The table lists the distance to the site's neighbours, substitution energy, change in volume per atom and maximum gap near the Fermi level of 9 tellurium-doped crystals, calculated with rVV10 in the unnamed plane-wave code.

\begin{tabular}{lrrrrrr}
\hline
crystal & crystal structure & defect & mean distance to neighbours (Å) & substitution energy (eV) & change in volume (\%) & max. gap near the Fermi level (eV) \\
\hline
Pb3I5Br & P3m1 & Te-doped, cell of 36 atoms & 3.16 & 2.104 & -0.8 & 1.625 \\
InSbS & C2/m & Te-doped, cell of 36 atoms & 2.92 & 0.722 & 1.7 & 0.680 \\
GeSe & Pnma & Te-doped, cell of 32 atoms & 2.88 & 1.427 & 2.0 & 0.344 \\
SnS2 & P6\_3mc & Te-doped, cell of 54 atoms & 2.71 & 1.412 & 0.4 & 0.774 \\
Al3Ga5Se4S4 & P3m1 & Te-doped, cell of 48 atoms & 2.67 & 1.338 & 1.9 & 0.542 \\
Ga3Se2S & P3m1 & Te-doped, cell of 36 atoms & 2.66 & 0.646 & 1.4 & 0.349 \\
GaS & R-3m & Te-doped, cell of 52 atoms & 2.65 & 1.118 & 1.9 & 0.978 \\
SiS2 & CdI2 type & Te-doped, cell of 72 atoms & 2.64 & 1.674 & 1.6 & 0.933 \\
WS2 & P6\_3/mmc & Te-doped, cell of 24 atoms & 2.60 & 5.934 & 3.9 & 0.264 \\
\hline
\end{tabular}

Crystals with a larger maximum gap near the Fermi level tend to have a smaller change in volume per atom. One deviation is found for Te-doped GaS and Te-doped Ga3Se2S. The maximum gap near the Fermi level is 0.978 eV for Te-doped GaS and 0.349 eV for Te-doped Ga3Se2S, while the change in volume per atom is 1.9 % and 1.4 %, so the change in volume per atom of Te-doped GaS is larger despite its larger maximum gap near the Fermi level.